**Computed maximum atomic spin moment and formation energy for crystals that contain iron**

Below are 9 crystals that contain iron with their maximum atomic spin moment and formation energy. The values come from calculations with PBE, run in VASP. The mean atomic mass comes from the chemical formula, not from the calculations.

```
crystal,structure,max. spin moment of an atom (μB),formation energy (eV/atom),mean atomic mass (u)
MnFePt2,I-4m2,3.6,-0.22,125
Fe6Co4NiPt,C2/m,2.8,-0.02,69
MnFeCoNi,Pmmn,2.8,0.06,57
CaFeSn,Imm2,2.6,-0.14,72
CdFe6Sb4,P-6m2,2.4,0.26,85
FeNiPtRe,Pmmm,2.1,0.06,124
Ta3Fe3C,Fd-3m,2.0,-0.34,103
Ta7Fe6B2C6,P6/m,0.8,-0.08,81
FeNiAs8,C2/c,0.0,-0.10,71
```

The maximum atomic spin moment is largest for MnFePt2 (3.6 μB) and smallest for FeNiAs8 (0.0 μB). In this table, the formation energy does not clearly track the maximum atomic spin moment. Crystals that contain platinum, 3 of them, have a mean maximum atomic spin moment of 2.8 μB. The remaining ones have a mean of 1.8 μB.